## Results for point defects in crystals that contain iron: maximum atomic spin moment and defect formation energy

The following 8 point defects in crystals that contain iron are shown with maximum atomic spin moment and defect formation energy. The calculations used LDA and were run in Quantum ESPRESSO 7.5.

```
crystal,crystal structure,defect,max. spin moment of an atom (μB),defect formation energy (eV)
Li6FeNiN4,I222,"H interstitial, cell of 25 atoms",1.9,0.4
MnFe,CsCl type,"Fe-on-Mn antisite, cell of 32 atoms",2.0,0.1
Sr2FeCoO6,Fm-3m,"Fe-on-Co antisite, cell of 40 atoms",2.4,-1.4
MnFeCoSi,F-43m,"Mn vacancy, cell of 31 atoms",2.5,0.6
Fe4Co3Pd,Im-3m,"Co-on-Pd antisite, cell of 32 atoms",2.7,-1.0
FeNi3,Cu3Au type,"Fe vacancy, cell of 31 atoms",2.8,1.7
FeNi3Pt4,P-4m2,"Fe vacancy, cell of 31 atoms",3.0,1.6
Li3FeF6,P-31m,"Li vacancy (site 1 of 2), cell of 29 atoms",3.5,5.3
```

A larger maximum atomic spin moment goes with a higher defect formation energy in most cases here. Not every pair fits. For the Fe-on-Co antisite in Sr2FeCoO6 the maximum atomic spin moment is 2.4 μB, for the H interstitial in Li6FeNiN4 it is 1.9 μB, so the Fe-on-Co antisite in Sr2FeCoO6 has the larger maximum atomic spin moment. Its defect formation energy, -1.4 eV, is still lower than that of the H interstitial in Li6FeNiN4, 0.4 eV. Of these crystals, 3 contain cobalt. Their mean defect formation energy is -0.6 eV, against 1.8 eV for the others. The defect formation energy ranges from -1.4 eV for the Fe-on-Co antisite in Sr2FeCoO6 to 5.3 eV for the Li vacancy in Li3FeF6. The defects carry no charge. Atoms are exchanged with the pure elements in the energies given.